The densities of states near the Fermi level of 10 crystals of three elements were computed at the WC level with FLEUR MaX-R8.1. The table below gives the results. The crystal structures had been relaxed with r2SCAN before these calculations. No calculation was needed for the mean atomic mass, which followed from the formula.

| crystal | mean atomic mass (u) | DOS within 0.2 eV of the Fermi level (states/eV per atom) |
|---|---|---|
| TaNb3W4 (Cmmm) | 149.4 | 0.684 |
| NaPt3C (P6/mmm) | 124.0 | 0.203 |
| Pt2SiGe (Pmc2_1) | 122.7 | 0.245 |
| InCd2Pd (F-43m) | 111.5 | 0.262 |
| Ta4VN5 (P-6m2) | 84.5 | 0.070 |
| NiIrSi2 (Pmn2_1) | 76.8 | 0.174 |
| CaCu4As2 (R-3m) | 63.4 | 0.220 |
| Rb2WCl6 (Fm-3m) | 63.1 | 1.236 |
| Sc2HfN3 (P-3m1) | 51.7 | 0.180 |
| TiAl6W (P4/mmm) | 49.2 | 0.355 |

Rb2WCl6 had the highest density of states near the Fermi level, at 1.236 states/eV per atom, and Ta4VN5 the lowest, at 0.070 states/eV per atom. In this set, the mean atomic mass did not follow the density of states near the Fermi level in any clear way. Averaged over the 3 crystals that contain tungsten, the density of states near the Fermi level was 0.758 states/eV per atom, against 0.193 states/eV per atom for the rest.